Defect formation energy, maximum shift of a host atom and outward shift of the neighbours for point defects in crystals that contain magnesium

This table holds calculated defect formation energy, maximum shift of a host atom and outward shift of the neighbours of 12 point defects in crystals that contain magnesium. Method: MACE-MPA-0, program: MACE.

| crystal | crystal structure | defect | defect formation energy (eV) | max. shift of a host atom (Å) | mean outward shift of neighbours (Å) |
|---|---|---|---|---|---|
| MgZnSeS | P3m1 | Se-on-S antisite (site 3 of 3), cell of 48 atoms | 0.1 | 0.08 | 0.08 |
| MgSiAs2 | I-42d | Mg-on-Si antisite, cell of 32 atoms | 0.5 | 0.23 | 0.15 |
| MgHf3N4 | Pm-3m | Mg vacancy, cell of 31 atoms | 1.4 | 0.08 | 0.08 |
| MgZn4Te5 | R3m | Te vacancy (site 3 of 5), cell of 29 atoms | 3.2 | 0.48 | −0.22 |
| Mg2Zn3CdO6 | P3m1 | O vacancy (site 4 of 6), cell of 35 atoms | 4.3 | 0.34 | −0.22 |
| Mg3ZnS4 | Cmmm | Mg vacancy (site 2 of 2), cell of 31 atoms | 4.6 | 0.26 | 0.08 |
| MgIn4CdO8 | F-43m | O vacancy (next to 3 In and 1 Mg), cell of 27 atoms | 4.9 | 0.61 | 0.11 |
| MgZn2O3 | P3m1 | O vacancy (site 6 of 6), cell of 47 atoms | 4.9 | 0.23 | −0.17 |
| MgZn3O4 | Pmm2 | O vacancy (next to 2 Mg and 2 Zn), cell of 31 atoms | 5.3 | 0.31 | −0.15 |
| MgAl4CuO8 | F-43m | O vacancy (next to 3 Al and 1 Mg), cell of 27 atoms | 6.1 | 0.31 | 0.23 |
| MgSiO3 | Pnma | O vacancy (next to 2 Si), cell of 39 atoms | 6.6 | 0.13 | 0.12 |
| MgAl2O4 | spinel | O vacancy, cell of 27 atoms | 8.1 | 0.20 | −0.09 |

No clear trend links the maximum shift of a host atom to the outward shift of the neighbours in these crystals.

Defect energies are for neutral defects, with atoms exchanged with the pure elements.